We look at 7 films with (10-10) faces in this table. The ionisation energy, band gap and electron affinity were calculated with PBEsol+D3(BJ), using GPAW. Before these calculations, the structures had been relaxed with PBE.

```
crystal          crystal structure                     film  ionisation energy (eV)  band gap (eV)  electron affinity (eV)
ZnO(10-10)                wurtzite                   11.4 Å                    5.90            0.9                    5.05
AlN(10-10)                wurtzite                   10.8 Å                    5.69            2.6                    3.06
Cd3Te2S(10-10)                   –   12 Å, S at the surface                    5.58            0.9                    4.69
Cd3Te2Se(10-10)                  –  12 Å, Se at the surface                    5.57            1.0                    4.55
CdTe(10-10)                      –  12 Å, Te at the surface                    5.36            1.1                    4.23
InP(10-10)                wurtzite                   14.6 Å                    5.17            0.8                    4.38
SiC(10-10)                  P6_3mc          5.4 Å, H-capped                    4.99            3.2                    1.84
```

The electron affinity and the band gap mostly move in opposite directions here. Where the electron affinity is larger, the band gap is usually smaller. Take ZnO(10-10) and InP(10-10). The electron affinity of ZnO(10-10) is larger, 5.05 eV against 4.38 eV. But its band gap is larger, 0.9 eV against 0.8 eV. The 3 crystals that contain cadmium have a mean band gap of 1.0 eV. For the others the mean is 1.9 eV.